# Crystals of space group P-3m1 and their formation energy and mean nearest-neighbour distance

In this section I turn to 12 crystals of space group P-3m1. Their formation energy and mean nearest-neighbour distance, as listed below, come from calculations with PBEsol that I carried out in Quantum ESPRESSO. Unlike the other columns, the mean atomic mass requires no calculation of the kind described here, since it is fixed by the formula.

| crystal | mean atomic mass (u) | formation energy (eV/atom) | mean nearest-neighbour distance (Å) |
|---|---|---|---|
| Ca3TlCd2 | 91.57 | -0.420 | 3.2688 |
| Y3Si2I | 74.96 | -0.905 | 2.8778 |
| Ba2SrSi6 | 58.98 | -0.420 | 2.6789 |
| Cu3Au5Sn8 | 132.82 | -0.171 | 2.6753 |
| Al3Cu | 36.12 | -0.032 | 2.6390 |
| LiLaCu2P2 | 55.81 | -0.858 | 2.4889 |
| Al3Co2Ir | 65.17 | -0.697 | 2.4622 |
| Li2LaYCu4P4 | 51.65 | -0.858 | 2.4599 |
| Ti4Ga2CN | 44.62 | -1.100 | 2.2508 |
| Sc2HfN3 | 51.74 | -2.128 | 2.2215 |
| Ta2NbN3 | 82.80 | -1.190 | 2.2116 |
| Li2AlGaO4 | 21.82 | -2.210 | 1.8098 |

I find that mean nearest-neighbour distance and formation energy tend to rise together: where the mean nearest-neighbour distance is larger, the formation energy is usually higher as well. I note an exception in Y3Si2I and Al3Cu. Although Y3Si2I has a larger mean nearest-neighbour distance (2.8778 Å) than Al3Cu (2.6390 Å), its formation energy of -0.905 eV/atom is lower than the -0.032 eV/atom found for Al3Cu. Sc2HfN3 and Ta2NbN3 have nearly the same mean nearest-neighbour distance, 2.2215 Å and 2.2116 Å, but clearly different formation energies: -2.128 eV/atom and -1.190 eV/atom. Of the crystals in the table, Ca3TlCd2 has the largest mean nearest-neighbour distance, 3.2688 Å, and Li2AlGaO4 the smallest, 1.8098 Å.